Computed effective electron mass and minimum direct gap of crystals of three elements

Calculations with LDA in SIESTA gave effective electron mass and minimum direct gap for 11 crystals of three elements. The table collects the results. The crystal structures had been relaxed beforehand with PBEsol. The column of mean atomic mass needs no calculation. The formula fixes it.

| crystal | mean atomic mass (u) | electron mass (mₑ) | minimum direct gap (eV) |
|---|---|---|---|
| GaInP2 (P3m1) | 62 | 0.1 | 0.573 |
| Zr3HfS8 (I-42m) | 59 | 0.2 | 0.897 |
| ZrGeO4 (P-4m2) | 38 | 0.2 | 0.934 |
| Al2InAs3 (I-4m2) | 66 | 0.1 | 0.969 |
| K5AgS3 (P-62m) | 44 | 0.3 | 1.120 |
| MgGeO3 (C2/m) | 29 | 0.3 | 2.473 |
| PbCO3 (Pnma) | 53 | 0.6 | 3.209 |
| Al3InO6 (R3) | 29 | 0.4 | 3.732 |
| Li3AsO4 (Pmn2_1) | 20 | 0.6 | 4.189 |
| ZrHfO4 (P2_1/m) | 56 | 0.8 | 4.215 |
| K3ZnCl5 (I4/mcm) | 40 | 0.4 | 4.241 |

The minimum direct gap ranges from 0.573 eV for GaInP2 to 4.241 eV for K3ZnCl5. The table shows a tendency. As the effective electron mass grows, the minimum direct gap mostly grows as well. The tendency fails for Zr3HfS8 and Al2InAs3. The effective electron mass is 0.2 mₑ for Zr3HfS8 and 0.1 mₑ for Al2InAs3. The minimum direct gap is 0.897 eV for Zr3HfS8 and 0.969 eV for Al2InAs3, so that of Zr3HfS8 is smaller. Crystals that contain oxygen number 6. Their minimum direct gap averages 3.125 eV. The rest average 1.560 eV.